**Crystals of four elements: mean nearest-neighbour distance, density, band gap and maximum zone-centre phonon frequency without LO shift**

This table covers 10 crystals of four elements. For each crystal it gives the mean nearest-neighbour distance, density, band gap and maximum zone-centre phonon frequency without LO shift. The values come from calculations with PBE+D3, run in VASP 6.6.1.

```
crystal            mean nearest-neighbour distance (Å)  density (g/cm³)  band gap (eV)  max. phonon at Γ, no LO shift (cm⁻¹)
HgSnCO (R3m)                                      2.11             8.45            0.0                                   582
CdHgTeSe (Pmm2)                                   2.71             6.76            0.0                                   173
ZnHgTeSe (Pmm2)                                   2.58             6.84            0.0                                   184
CaLiGaAs2 (P3m1)                                  2.57             4.20            0.0                                   372
Na2InAgO2 (I4mm)                                  2.14             4.78            0.2                                   504
GaInCu2O4 (P-3m1)                                 1.92             6.18            0.4                                   703
MgHgTeSe (Pmm2)                                   2.66             5.83            0.5                                   281
AlInAsP (R3m)                                     2.48             4.21            0.7                                   372
Na2TlAgO2 (I4mm)                                  2.18             6.05            1.1                                   503
KNa2AgO2 (I4mm)                                   2.22             3.39            1.8                                   518
```

The table shows a tendency. The maximum zone-centre phonon frequency without LO shift mostly falls as the mean nearest-neighbour distance grows. MgHgTeSe and ZnHgTeSe go against this tendency. The mean nearest-neighbour distance of MgHgTeSe is larger, at 2.66 Å against 2.58 Å. Yet its maximum zone-centre phonon frequency without LO shift is higher, at 281 cm⁻¹ against 184 cm⁻¹.

GaInCu2O4 has the highest maximum zone-centre phonon frequency without LO shift in the table, at 703 cm⁻¹. CdHgTeSe has the lowest, at 173 cm⁻¹. The mean maximum zone-centre phonon frequency without LO shift is 213 cm⁻¹ for the 3 crystals that contain selenium. It is 508 cm⁻¹ for all other crystals.

One should expect PBE+D3 to give band gaps somewhat below the measured values.